**Calculated density, volume per atom and formation energy of crystals of space group Pm**

For 12 crystals of space group Pm, the density, volume per atom and formation energy given here were obtained from r2SCAN calculations carried out with VASP. Unlike the other columns, the mean atomic mass is derived from the formula rather than calculated.

| crystal | density (g/cm³) | mean atomic mass (u) | volume per atom (Å³) | formation energy (eV/atom) |
|---|---|---|---|---|
| Si6Ge3Sn7 | 4.7 | 76.09 | 26.71 | 0.18 |
| InCu3Ag2Sn2 | 8.8 | 94.83 | 17.99 | 0.10 |
| AlGaInSb3 | 5.1 | 96.13 | 31.10 | -0.23 |
| NiPt4Mo2Si5 | 11.1 | 97.61 | 14.66 | -0.48 |
| Al2Ga4As3P3 | 4.2 | 54.21 | 21.52 | -0.55 |
| Al7Co4NiPt2 | 8.4 | 62.39 | 12.36 | -0.73 |
| Zr3Ti5Si8 | 4.8 | 46.11 | 15.90 | -0.84 |
| Zr5HfC2N4 | 8.0 | 59.55 | 12.31 | -1.74 |
| NbV3O10 | 3.4 | 28.98 | 14.36 | -2.53 |
| ZrHfTiGeO8 | 3.9 | 43.18 | 18.33 | -3.06 |
| ZrHfTa2O8 | 9.5 | 63.30 | 11.05 | -3.22 |
| BaSrZrTiO6 | 5.6 | 46.00 | 13.63 | -3.54 |

The density ranges from 3.4 g/cm³ for NbV3O10 up to 11.1 g/cm³ for NiPt4Mo2Si5. There is a general tendency for the density to be higher in crystals whose mean atomic mass is higher. The tendency does not hold for every pair. Si6Ge3Sn7 has the higher mean atomic mass (76.09 u against 59.55 u for Zr5HfC2N4), yet its density of 4.7 g/cm³ is lower than that of Zr5HfC2N4, at 8.0 g/cm³. The lower density of Si6Ge3Sn7 compared with Zr5HfC2N4, despite its heavier atoms, follows from the space those atoms occupy: the volume per atom is 26.71 Å³ for Si6Ge3Sn7 and 12.31 Å³ for Zr5HfC2N4. Since density is mean atomic mass over volume per atom, the extra room outweighs the extra mass.